**Worked example: Young's modulus and maximum zone-centre phonon frequency without LO shift of crystals that contain cadmium**

The following table collects the Young's modulus and maximum zone-centre phonon frequency without LO shift for 8 crystals that contain cadmium. Every entry comes from a calculation with MACE-MPA-0+D3(BJ) in MACE.

| crystal | structure | Young's modulus (GPa) | max. phonon at Γ, no LO shift (cm⁻¹) |
|---|---|---|---|
| MgZnCd2Te4 | P3m1 | 34.5 | 264 |
| MgZnCd2Se4 | P3m1 | 39.4 | 300 |
| Zn2Cd4SeS5 | P3m1 | 40.5 | 320 |
| Zn4Cd4Te7S | Cm | 41.1 | 264 |
| Zn3Cd2HgSe6 | P3m1 | 42.9 | 224 |
| MgZnCd2S4 | P3m1 | 44.4 | 358 |
| MgZnCd2O4 | P3m1 | 64.3 | 561 |
| AlInCdO4 | R3m | 107.6 | 653 |

Now compare Young's modulus with maximum zone-centre phonon frequency without LO shift. On the whole, the crystals with a higher Young's modulus are also the ones whose maximum zone-centre phonon frequency without LO shift is higher. Compare Zn3Cd2HgSe6 and MgZnCd2Se4. Zn3Cd2HgSe6 has the higher Young's modulus, 42.9 GPa against 39.4 GPa. But its maximum zone-centre phonon frequency without LO shift, 224 cm⁻¹, is lower than the 300 cm⁻¹ of MgZnCd2Se4. Reading down the maximum zone-centre phonon frequency without LO shift column, AlInCdO4 has the highest value at 653 cm⁻¹, and Zn3Cd2HgSe6 has the lowest at 224 cm⁻¹.